Computed Poisson's ratio, elastic constant C44 and minimum direct gap of crystals of four elements

Below are the Poisson's ratio, elastic constant C44 and minimum direct gap of 17 crystals of four elements. All values come from PBEsol calculations run in Quantum ESPRESSO 7.5.

\begin{tabular}{lrrr}
\hline
crystal & Poisson's ratio & C44 (GPa) & minimum direct gap (eV) \\
\hline
Ba2NaBrO6 (Fm-3m) & 0.255 & 51.6 & 0.73 \\
YScAl2N4 (R3m) & 0.233 & 140.5 & 1.18 \\
BeCdSeS (R3m) & 0.318 & 24.0 & 1.83 \\
LiHgAs3O6 (R3) & 0.287 & 7.9 & 2.09 \\
AlBSbP (P3m1) & 0.234 & 41.7 & 1.14 \\
Al2GaAsP2 (I-4m2) & 0.264 & 57.9 & 1.60 \\
CsLaMoO5 (P4/nmm) & 0.374 & 2.5 & 3.17 \\
ZnGa4CdO8 (F-43m) & 0.341 & 90.4 & 2.04 \\
Ba2CuClO2 (R-3m) & 0.359 & 13.8 & 2.27 \\
Na3CaYTe4 (P-43m) & 0.398 & 5.7 & 2.42 \\
Ba2NbAlO6 (Fm-3m) & 0.252 & 129.1 & 3.07 \\
AlGa2BN4 (P-42m) & 0.244 & 186.9 & 2.88 \\
Zn3TeSeS (P3m1) & 0.304 & 23.9 & 0.35 \\
Al2GaSbP2 (I-4m2) & 0.270 & 48.6 & 1.01 \\
Y2AlInN4 (P3m1) & 0.365 & 40.3 & 1.14 \\
KSr2AsCl2 (P-6m2) & 0.291 & 9.6 & 0.56 \\
Cs2InAgF6 (Fm-3m) & 0.368 & 12.8 & 1.92 \\
\hline
\end{tabular}

Ranked by elastic constant C44, the crystals largely fall in the reverse order in Poisson's ratio, but the match is not exact. One exception is Y2AlInN4 compared with LiHgAs3O6. Its elastic constant C44 of 40.3 GPa exceeds the 7.9 GPa of LiHgAs3O6, while its Poisson's ratio of 0.365 is higher than the 0.287 of LiHgAs3O6. Splitting the table, the 7 crystals that contain aluminium give a mean Poisson's ratio of 0.266 and the others a mean of 0.330.